**Crystals of space group P2/c that contain oxygen: calculated lattice parameter c, mean nearest-neighbour distance and lattice parameter b**

We begin with a table of 8 crystals of space group P2/c that contain oxygen. It shows the lattice parameter c, mean nearest-neighbour distance and lattice parameter b of each crystal, calculated in the unnamed plane-wave code with r2SCAN.

| crystal | c (Å) | mean nearest-neighbour distance (Å) | b (Å) |
|---|---|---|---|
| LuNbO4 | 5.25 | 1.9595 | 5.3577 |
| YNbO4 | 5.31 | 1.9678 | 5.4303 |
| NbBiO4 | 5.38 | 1.9952 | 5.6393 |
| TaBiO4 | 5.39 | 2.0066 | 5.6575 |
| ScNbO4 | 5.09 | 1.9424 | 5.6883 |
| ScTaO4 | 5.11 | 1.9520 | 5.6898 |
| LaNbO4 | 5.50 | 1.9944 | 5.7115 |
| AlGaCu2O4 | 5.03 | 1.8777 | 5.8207 |

When we compare mean nearest-neighbour distance and lattice parameter c, we find that the two tend to rise together: a larger mean nearest-neighbour distance mostly goes with a larger lattice parameter c. The tendency does not hold for every pair. Compare NbBiO4 and LaNbO4: NbBiO4 has the larger mean nearest-neighbour distance (1.9952 Å against 1.9944 Å), while its lattice parameter c is smaller (5.38 Å against 5.50 Å).